**Crystals that contain molybdenum: density of states near the Fermi level, volume per atom and formation energy**

r2SCAN calculations in VASP gave the density of states near the Fermi level, volume per atom and formation energy listed here for 20 crystals that contain molybdenum. No calculation is needed for the mean atomic mass: the formula gives it.

```
crystal              DOS within 0.2 eV of the Fermi level (states/eV per atom)  mean atomic mass (u)  volume per atom (Å³)  formation energy (eV/atom)
AlMoB (Cmcm)                                                             0.214                    45                11.565                       -0.48
MoSiC2 (P6_3mc)                                                          0.311                    37                11.636                        0.21
TiMoC2 (R-3m)                                                            0.316                    42                10.205                       -0.58
TiCu6Mo (Pmm2)                                                           0.384                    66                12.607                        0.11
VMo3N4 (P-3m1)                                                           0.398                    49                 9.703                       -0.72
TaWMoP3 (Amm2)                                                           0.419                    92                14.899                       -0.70
Nb3MoCN3 (Pmm2)                                                          0.431                    54                10.758                       -0.85
AlMo3 (Pm-3n)                                                            0.432                    79                15.164                       -0.26
TiTaMo2Si4 (Pmm2)                                                        0.436                    67                15.097                       -0.29
Ni2MoSi3 (R3m)                                                           0.444                    50                13.611                       -0.23
ZrMoSi2 (Pmm2)                                                           0.454                    61                16.469                       -0.32
WMo2 (CdI2 type)                                                         0.492                   125                15.704                        0.00
ZrMo2 (cubic Laves)                                                      0.518                    94                18.290                       -0.14
TiMo2 (cubic Laves)                                                      0.528                    80                16.848                        0.00
Mo2N (R-3m)                                                              0.540                    69                12.002                       -0.33
Mo2SiC (Pmn2_1)                                                          0.544                    58                12.908                       -0.10
Mo3Ge2PbC2 (Cmm2)                                                        0.632                    83                18.608                        0.67
CuIrMo2 (Pmm2)                                                           0.665                   112                14.276                       -0.06
GaMo (P2_13)                                                             0.667                    83                15.419                        0.06
Cr3Mo3Sn2 (R32)                                                          0.759                    85                15.079                        0.29
```

At the extremes of volume per atom stand Mo3Ge2PbC2 with 18.608 Å³ and VMo3N4 with 9.703 Å³. In most pairs of crystals, the one with the larger volume per atom also has the higher mean atomic mass. Compare ZrMoSi2 and CuIrMo2: the volume per atom is 16.469 Å³ against 14.276 Å³, so larger for ZrMoSi2, but the mean atomic mass of ZrMoSi2, 61 u, is lower than the 112 u of CuIrMo2. TiMo2 and TaWMoP3 form one more exception, as TiMo2 has the larger volume per atom of the two (16.848 Å³ and 14.899 Å³) but a lower mean atomic mass (80 u and 92 u). The volume per atom hardly separates WMo2 (15.704 Å³) from GaMo (15.419 Å³), but the mean atomic mass does: 125 u against 83 u.